# Maximum zone-centre phonon frequency without LO shift, bulk modulus and mean nearest-neighbour distance of crystals that contain tellurium from calculation

Calculations with PBEsol in VASP supplied the maximum zone-centre phonon frequency without LO shift, bulk modulus and mean nearest-neighbour distance shown here for 13 crystals that contain tellurium.

| crystal | max. phonon at Γ, no LO shift (cm⁻¹) | bulk modulus (GPa) | mean nearest-neighbour distance (Å) |
|---|---|---|---|
| RbAuTe (P6_3/mmc) | 118 | 32 | 3.0533 |
| Pb4Te2SeS (C2/m) | 165 | 50 | 3.0488 |
| Sn4Pb2Te3Se3 (P2/m) | 144 | 50 | 3.0397 |
| RbInTe2 (I4/mcm) | 183 | 18 | 3.0393 |
| BiSbTe (P3m1) | 152 | 42 | 3.0339 |
| KLiMgTe2 (I-4m2) | 324 | 20 | 2.9947 |
| Cd4HgTe5 (Imm2) | 154 | 41 | 2.8122 |
| Cd6Te5Se (Cm) | 173 | 43 | 2.7537 |
| Al2PbTe4 (I422) | 336 | 32 | 2.7498 |
| Ca3TeC (Pm-3m) | 356 | 49 | 2.6849 |
| Mg4Hg2Te3Se3 (P3m1) | 305 | 42 | 2.6526 |
| Cd3TeSeS (Imm2) | 247 | 51 | 2.6254 |
| CdHgTeS (R3m) | 258 | 48 | 2.6132 |

Across the table, mean nearest-neighbour distance mostly falls as maximum zone-centre phonon frequency without LO shift increases, so a higher maximum zone-centre phonon frequency without LO shift tends to mean a smaller mean nearest-neighbour distance. For RbInTe2 (maximum zone-centre phonon frequency without LO shift 183 cm⁻¹, mean nearest-neighbour distance 3.0393 Å) and Cd4HgTe5 (maximum zone-centre phonon frequency without LO shift 154 cm⁻¹, mean nearest-neighbour distance 2.8122 Å), the tendency fails: the higher maximum zone-centre phonon frequency without LO shift belongs to RbInTe2, yet its mean nearest-neighbour distance is larger. At 3.0533 Å, the mean nearest-neighbour distance of RbAuTe is the largest listed. CdHgTeS sits at the other end with 2.6132 Å. Whether every one of these crystals can be made is not shown by calculations like these, and some exist only on paper.